### Calculated mean nearest-neighbour distance, elastic constant C11, bulk modulus and Young's modulus of elemental crystals

Each of the 11 elemental crystals below appears with its mean nearest-neighbour distance, elastic constant C11, bulk modulus and Young's modulus. The values come from calculations with PET-OMAD-S in UPET 0.3.1.

| crystal | structure | mean nearest-neighbour distance (Å) | C11 (GPa) | bulk modulus (GPa) | Young's modulus (GPa) |
|---|---|---|---|---|---|
| Te | Pm-3m | 3.15 | 80.0 | 50 | 17.9 |
| Se | Pm-3m | 2.79 | 107.0 | 76 | 38.1 |
| Sn | R-3 | 2.86 | 66.7 | 39 | 51.0 |
| Y | hcp | 3.48 | 64.5 | 36 | 53.8 |
| Sn | P6/mmm | 3.01 | 108.4 | 55 | 71.4 |
| Ge | R-3 | 2.48 | 111.3 | 58 | 91.2 |
| Ge | diamond | 2.46 | 102.0 | 64 | 98.1 |
| Si | Pm-3m | 2.51 | 240.6 | 99 | 104.1 |
| As | Pm-3m | 2.69 | 176.9 | 82 | 113.1 |
| Cr | bcc | 2.43 | 429.6 | 247 | 247.6 |
| Rh | hcp | 2.66 | 513.7 | 300 | 348.7 |

Of all entries, Rh shows the highest elastic constant C11 (513.7 GPa), while Y shows the lowest (64.5 GPa). Crystals with a higher bulk modulus tend to have a higher elastic constant C11 as well. Se and Ge (R-3) run against this trend: Se has the higher bulk modulus (76 GPa against 58 GPa), yet its elastic constant C11 is lower, 107.0 GPa against 111.3 GPa. A further exception involves Ge (diamond) and Sn (P6/mmm). The bulk modulus of Ge (diamond) is higher than that of Sn (P6/mmm) (64 GPa versus 55 GPa), but the elastic constant C11 of Ge (diamond), at 102.0 GPa, is lower than the 108.4 GPa of Sn (P6/mmm).